# Computed density, mean nearest-neighbour distance and formation energy of crystals that contain titanium

The following density, mean nearest-neighbour distance and formation energy values were obtained from unnamed-code calculations with r2SCAN. The set comprised 10 crystals that contain titanium. The mean atomic mass was not a result of the calculations. It followed from the chemical formula.

<table>
<tr><th>crystal</th><th>density (g/cm³)</th><th>mean nearest-neighbour distance (Å)</th><th>mean atomic mass (u)</th><th>formation energy (eV/atom)</th></tr>
<tr><td>TiAgRhRu (F-43m)</td><td>10.0</td><td>2.69</td><td>89.9</td><td>−0.0947</td></tr>
<tr><td>TiAl2GaSb4 (P-4m2)</td><td>4.5</td><td>2.68</td><td>82.3</td><td>−0.1496</td></tr>
<tr><td>Ti6NbCu4Mo (Pmmm)</td><td>6.7</td><td>2.67</td><td>60.9</td><td>−0.0489</td></tr>
<tr><td>TiNb5AlRu7 (Amm2)</td><td>9.7</td><td>2.65</td><td>89.1</td><td>−0.4466</td></tr>
<tr><td>TiTaSi2 (Pm)</td><td>7.8</td><td>2.57</td><td>71.2</td><td>−0.3817</td></tr>
<tr><td>Ti3Nb3Al2C4 (P-3m1)</td><td>5.6</td><td>2.26</td><td>43.7</td><td>−0.8288</td></tr>
<tr><td>Zr2HfTiN4 (Cm)</td><td>8.5</td><td>2.22</td><td>58.1</td><td>−1.8994</td></tr>
<tr><td>Zr5TiO6 (P-6)</td><td>6.7</td><td>2.17</td><td>50.0</td><td>−2.8748</td></tr>
<tr><td>Ti3Mo3C2N4 (P-3m1)</td><td>7.0</td><td>2.16</td><td>42.6</td><td>−0.7039</td></tr>
<tr><td>Ti3SiCN3 (P4mm)</td><td>5.0</td><td>1.99</td><td>28.2</td><td>−1.2294</td></tr>
</table>

Of all entries, TiAgRhRu had the largest mean nearest-neighbour distance (2.69 Å) and Ti3SiCN3 the smallest (1.99 Å). As a rule, where the mean nearest-neighbour distance was larger, the mean atomic mass was higher too. The trend did not hold for TiAl2GaSb4 compared with TiNb5AlRu7. Although TiAl2GaSb4 had the larger mean nearest-neighbour distance (2.68 Å versus 2.65 Å), its mean atomic mass (82.3 u) was lower than that of TiNb5AlRu7 (89.1 u).